## Values of maximum gap near the Fermi level and substitution energy calculated for fluorine-doped crystals

The 15 fluorine-doped crystals in the table were treated with PBEsol in the unnamed code, and their maximum gap near the Fermi level and substitution energy are given as calculated.

| crystal | crystal structure | defect | max. gap near the Fermi level (eV) | substitution energy (eV) |
|---|---|---|---|---|
| WO3 | P-42_1m | F-doped, cell of 32 atoms | 0.73 | -0.9 |
| MgCr2O4 | I4_1/amd | F-doped, cell of 28 atoms | 0.81 | 1.3 |
| MgSb2O6 | P4_2/mnm | F-doped, cell of 36 atoms | 0.97 | 0.0 |
| GeO2 | P4_2/mnm | F-doped, cell of 24 atoms | 0.98 | 1.0 |
| GaN | zinc blende | F-doped, cell of 32 atoms | 0.98 | 0.3 |
| TaSbO5 | Pm | F-doped, cell of 28 atoms | 1.01 | -0.8 |
| Li2MnO3 | C2/m | F-doped, cell of 36 atoms | 1.05 | -0.4 |
| BaTi2PbO6 | I4mm | F-doped, cell of 40 atoms | 1.99 | -0.4 |
| GeN2 | Pa-3 | F-doped, cell of 24 atoms | 1.99 | -0.8 |
| SiGeO4 | Cmmm | F-doped, cell of 24 atoms | 2.15 | 2.3 |
| Mg3ZnO4 | R-3m | F-doped, cell of 32 atoms | 2.65 | 1.4 |
| MgZnGe2O6 | R3 | F-doped, cell of 40 atoms | 2.66 | 1.2 |
| HfGeO4 | I4_1/a | F-doped, cell of 24 atoms | 2.99 | 1.5 |
| Si3GeO8 | Cmmm | F-doped, cell of 48 atoms | 3.20 | 2.9 |
| ThO2 | I4/mmm | F-doped, −2% biaxial strain in the (001) plane, cell of 24 atoms | 4.14 | 1.6 |

Crystals with a higher substitution energy tend to have a larger maximum gap near the Fermi level as well. One departure from this trend concerns F-doped MgCr2O4 and F-doped GeN2. Although the substitution energy of F-doped MgCr2O4 is higher (1.3 eV versus -0.8 eV), its maximum gap near the Fermi level is smaller (0.81 eV versus 1.99 eV). The lowest substitution energy, -0.9 eV, belongs to F-doped WO3, and the highest, 2.9 eV, to F-doped Si3GeO8. A mean substitution energy of 1.3 eV is found for the 6 crystals that contain germanium, compared with 0.2 eV for all others. The defects carry no charge, and their energies assume exchange of atoms with the pure elements.